With WC in GPAW, we calculate the ionisation energy and band gap of 9 films with (110) faces and list them below. The calculations start from crystal structures that PBE has already relaxed.

| crystal | crystal structure | film | ionisation energy (eV) | band gap (eV) |
|---|---|---|---|---|
| ZrHfO4(110) | I4_1/a | 7.2 Å | 5.99 | 3.57 |
| ZnTe(110) | zinc blende | 4.4 Å | 5.41 | 2.43 |
| GaN(110) | zinc blende | 6.4 Å | 5.86 | 1.57 |
| GaP(110) | zinc blende | 7.8 Å | 5.37 | 1.29 |
| CdSe(110) | zinc blende | 11.0 Å | 5.72 | 1.17 |
| GaAs(110) | zinc blende | 8.2 Å | 4.93 | 1.08 |
| BP(110) | zinc blende | 6.4 Å | 5.59 | 0.63 |
| InSb(110) | zinc blende | 14.1 Å | 4.55 | 0.38 |
| InAs(110) | zinc blende | 17.5 Å | 4.76 | 0.32 |

On the whole, the crystals with the higher ionisation energy also have the larger band gap. Compare CdSe(110) and ZnTe(110). The ionisation energy of CdSe(110) is higher, 5.72 eV against 5.41 eV, but its band gap is smaller: 1.17 eV against 2.43 eV. The ionisation energy is highest for ZrHfO4(110) and lowest for InSb(110): 5.99 eV against 4.55 eV.